Computed density, band gap and mean nearest-neighbour distance for crystals that contain aluminium

The following 6 crystals that contain aluminium are shown with density, band gap and mean nearest-neighbour distance. The calculations used PBEsol and were run in VASP. The mean atomic mass comes from the chemical formula, not from the calculations.

```
crystal            density (g/cm³)  band gap (eV)  mean atomic mass (u)  mean nearest-neighbour distance (Å)
AlGaB2N4 (P-42m)             4.413            3.2                  21.8                                1.697
LiAl7 (P-6m2)                2.497            0.0                  24.5                                2.836
Al2Ni (I4_1/amd)             4.485            0.0                  37.6                                2.479
AlGa2BP4 (P-42m)             3.517            1.0                  37.6                                2.155
Al4CuPt (Cmme)               6.574            0.0                  61.1                                2.580
AlGa2As3 (P6_3mc)            4.752            0.7                  65.2                                2.452
```

The mean band gap is 1.6 eV for the 3 crystals that contain gallium and 0.0 eV for the rest. In general, the larger the band gap, the smaller the mean nearest-neighbour distance. Measured band gaps are usually larger than those calculated with PBEsol.